# Computed Poisson's ratio, Drude plasma energy and mean nearest-neighbour distance across crystals that contain zinc

The table lists the Poisson's ratio, Drude plasma energy and mean nearest-neighbour distance of 6 crystals that contain zinc, calculated with PBEsol in GPAW.

```json
[
  {"crystal": "LaZn", "structure": "CsCl type", "Poisson's ratio": 0.28, "Drude plasma energy (eV)": 5.08, "mean nearest-neighbour distance (Å)": 3.20},
  {"crystal": "YZn", "structure": "CsCl type", "Poisson's ratio": 0.28, "Drude plasma energy (eV)": 4.16, "mean nearest-neighbour distance (Å)": 3.05},
  {"crystal": "NbZn3", "structure": "Cu3Au type", "Poisson's ratio": 0.26, "Drude plasma energy (eV)": 4.60, "mean nearest-neighbour distance (Å)": 2.74},
  {"crystal": "TiZn3", "structure": "Cu3Au type", "Poisson's ratio": 0.31, "Drude plasma energy (eV)": 4.87, "mean nearest-neighbour distance (Å)": 2.73},
  {"crystal": "ZnAu", "structure": "CsCl type", "Poisson's ratio": 0.41, "Drude plasma energy (eV)": 9.47, "mean nearest-neighbour distance (Å)": 2.71},
  {"crystal": "ZnCu", "structure": "CsCl type", "Poisson's ratio": 0.37, "Drude plasma energy (eV)": 9.76, "mean nearest-neighbour distance (Å)": 2.52}
]
```

ZnCu shows the highest Drude plasma energy, 9.76 eV, while YZn shows the lowest Drude plasma energy, 4.16 eV. The Drude plasma energy is mostly higher where the Poisson's ratio is higher, though not in every case. The tendency does not hold for YZn and NbZn3. Although YZn has the higher Poisson's ratio, 0.28 compared with 0.26, its Drude plasma energy of 4.16 eV is lower than the 4.60 eV of NbZn3.